This table holds the band gap, effective electron mass, volume per atom and formation energy of 11 crystals that contain oxygen. The numbers come from TM calculations run in VASP.

| crystal | band gap (eV) | electron mass (mₑ) | volume per atom (Å³) | formation energy (eV/atom) |
|---|---|---|---|---|
| Pb2Bi2O7 (Fd-3m) | 1.9 | 2.0 | 14.861 | -1.1563 |
| Sr2AgSbO6 (I4/m) | 0.8 | 1.1 | 13.487 | -1.8942 |
| VZnO3 (Cmcm) | 1.4 | 1.5 | 14.178 | -1.9867 |
| Si2Bi2O7 (Fd-3m) | 2.6 | 0.4 | 11.013 | -1.9991 |
| TiGeO3 (cubic perovskite) | 2.0 | 0.3 | 11.561 | -2.0889 |
| TaNbIn2O8 (P2) | 3.5 | 1.2 | 12.191 | -2.4103 |
| KLiNb2O6 (R3) | 3.1 | 1.5 | 12.400 | -2.5888 |
| Hf2SiSnO8 (Immm) | 2.2 | 0.4 | 11.218 | -2.8762 |
| La2MgGeO6 (R-3) | 4.4 | 1.5 | 11.717 | -3.0340 |
| La2MgSiO6 (R-3) | 3.8 | 0.7 | 11.017 | -3.3500 |
| La2MgHfO6 (R-3) | 4.5 | 2.0 | 12.943 | -3.4864 |

Compare the effective electron mass and volume per atom columns. Mostly, where the effective electron mass is larger, the volume per atom is larger too. The trend is not strict. For La2MgGeO6 the effective electron mass is 1.5 mₑ, for Sr2AgSbO6 it is 1.1 mₑ. So La2MgGeO6 has the larger effective electron mass. But the volume per atom of La2MgGeO6 (11.717 Å³) is smaller than that of Sr2AgSbO6 (13.487 Å³). Compare La2MgSiO6 with TiGeO3 as well. The effective electron mass is 0.7 mₑ for La2MgSiO6 and 0.3 mₑ for TiGeO3. So La2MgSiO6 has the larger effective electron mass. But the volume per atom of La2MgSiO6 (11.017 Å³) is smaller than that of TiGeO3 (11.561 Å³). This is a further exception. The volume per atom is largest for Pb2Bi2O7 (14.861 Å³) and smallest for Si2Bi2O7 (11.013 Å³). Split the table into two groups. The 3 crystals that contain silicon have a mean volume per atom of 11.083 Å³. The rest have a mean of 12.917 Å³.